All entries in the table below, the density of states near the Fermi level, surface energy and mean nearest-neighbour distance of 15 films that contain titanium, are results of calculations with PBEsol performed in Quantum ESPRESSO.

```
crystal	crystal structure	film	DOS within 0.2 eV of the Fermi level (states/eV per atom)	surface energy (J/m²)	mean nearest-neighbour distance (Å)
TiCd(100)	P4/nmm	4.3 Å	1.2	1.60	2.71
TiW3(010)	Cmmm	6.7 Å	1.1	3.27	2.69
TiSi2(100)	Fddd	6.0 Å	0.7	2.40	2.47
TiWSi2(100)	Pmn2_1	7.9 Å	0.8	2.16	2.44
TiPdSi2(100)	P2_1/m	9.7 Å	0.5	1.45	2.43
Ti2NiPtSi2(010)	P2_1/m	7.4 Å	0.8	2.69	2.38
Ti4AlCdC2(11-20)	P-6m2	4.6 Å	0.8	2.46	2.22
Zr2Ti2CN3(11-20)	R3m	4.7 Å	0.4	3.14	2.10
Zr2Ti3N5(001)	C2/m	19.5 Å	0.5	2.16	2.09
TiNbCN(110)	P4/mmm	8.7 Å	0.4	1.57	2.08
Ti2CN(100)	Pmmn	4.5 Å	0.4	3.67	2.06
Ti3CN2(010)	C2/c	9.0 Å	0.5	3.57	2.04
HfTi5N6(100)	C2/m	9.0 Å	0.4	2.92	2.04
TiB(001)	Pnma	9.1 Å	0.7	3.41	2.01
TiNbO4(010)	Pnc2	7.0 Å	0.4	1.26	1.86
```

The mean nearest-neighbour distance spans a range from 1.86 Å for TiNbO4(010) to 2.71 Å for TiCd(100). Crystals with a higher density of states near the Fermi level mostly show a larger mean nearest-neighbour distance too, even if a few do not follow this pattern. One exception is TiB(001): its density of states near the Fermi level of 0.7 states/eV per atom is higher than that of Zr2Ti2CN3(11-20) (0.4 states/eV per atom), but its mean nearest-neighbour distance, 2.01 Å, is smaller than the 2.10 Å of Zr2Ti2CN3(11-20).